### Computed band gap, formation energy and effective hole mass for a set of crystals that contain germanium

For 18 crystals that contain germanium, the band gap, formation energy and effective hole mass were calculated with r2SCAN+rVV10 using VASP, and the results are gathered in the following table. Unlike the other columns, the mean atomic mass is not calculated but simply follows from the formula of each crystal.

```
crystal,band gap (eV),formation energy (eV/atom),hole mass (mₑ),mean atomic mass (u)
HfTa2GeO8 (Pmm2),1.04,-2.7967,1.84,61.75
HfGeSn2O8 (Pmm2),1.51,-2.2375,1.73,51.38
Ge3Sn5O8 (Imm2),0.38,-1.3409,1.56,58.71
HfTi2GeS8 (Pmm2),0.42,-1.2160,0.42,50.28
Sc4GeTe7 (P-3m1),0.67,-1.1513,0.40,95.47
HfSi4GeN8 (R3m),2.04,-1.0122,0.64,33.97
Y2Ge2Te5 (P-3m1),1.01,-0.8821,0.59,106.79
ScGe2SbS5 (P3m1),0.86,-0.7889,1.19,52.48
ScGeBi3S7 (P3m1),1.16,-0.7712,1.52,80.75
In2Ge2S5 (P-3m1),0.53,-0.5393,0.64,59.47
GeSnSeS (Pc),1.03,-0.3852,0.83,75.59
GePS3 (Pc),2.35,-0.3606,1.37,39.96
GeBi2Sb2Se7 (P3m1),0.40,-0.3201,0.26,107.24
Ge2Bi2Se5 (P-3m1),0.60,-0.3077,0.24,106.45
Ge2SeS (P1),1.15,-0.2633,0.98,64.07
GeSnTeSe (Pmc2_1),0.56,-0.2374,0.30,99.48
GeBiSb3Te7 (P3m1),0.43,-0.1439,0.09,128.34
Ge4Te3Se (Pmc2_1),0.48,-0.0632,0.13,94.04
```

The largest effective hole mass in the table is found for HfTa2GeO8, namely 1.84 mₑ, and the smallest for GeBiSb3Te7, namely 0.09 mₑ. On the whole, crystals with a larger effective hole mass tend to have a lower formation energy, although the tendency is not without exceptions. An exception can be seen in GePS3 compared with HfTi2GeS8, since GePS3 has a larger effective hole mass (1.37 mₑ as opposed to 0.42 mₑ) but a higher formation energy (−0.3606 eV/atom as opposed to −1.2160 eV/atom).